Volume per atom and band gap for a set of crystals of two elements

The table lists the volume per atom and band gap of 6 crystals of two elements, calculated with PBE+D3 in CP2K. Unlike the other columns, the mean atomic mass follows from the chemical formula rather than from calculation.

| crystal | volume per atom (Å³) | mean atomic mass (u) | band gap (eV) |
|---|---|---|---|
| RbBi2 (cubic Laves) | 37.7 | 167.81 | 0.0 |
| AuBr (P4_2/ncm) | 27.1 | 138.44 | 1.3 |
| TeSe5 (C2) | 27.1 | 87.08 | 0.4 |
| CdAg (CsCl type) | 19.4 | 110.14 | 0.0 |
| SiO2 (R32) | 16.0 | 20.03 | 5.6 |
| LiCl (zinc blende) | 20.0 | 21.20 | 6.0 |

In most cases the volume per atom is larger where the mean atomic mass is higher. For CdAg and TeSe5 the trend does not hold: CdAg has the higher mean atomic mass (110.14 u, 87.08 u for TeSe5), and its volume per atom of 19.4 Å³ is smaller than the 27.1 Å³ of TeSe5. RbBi2 has the largest volume per atom in the table (37.7 Å³), and SiO2 has the smallest volume per atom (16.0 Å³). Measured band gaps are usually larger than those obtained with PBE+D3.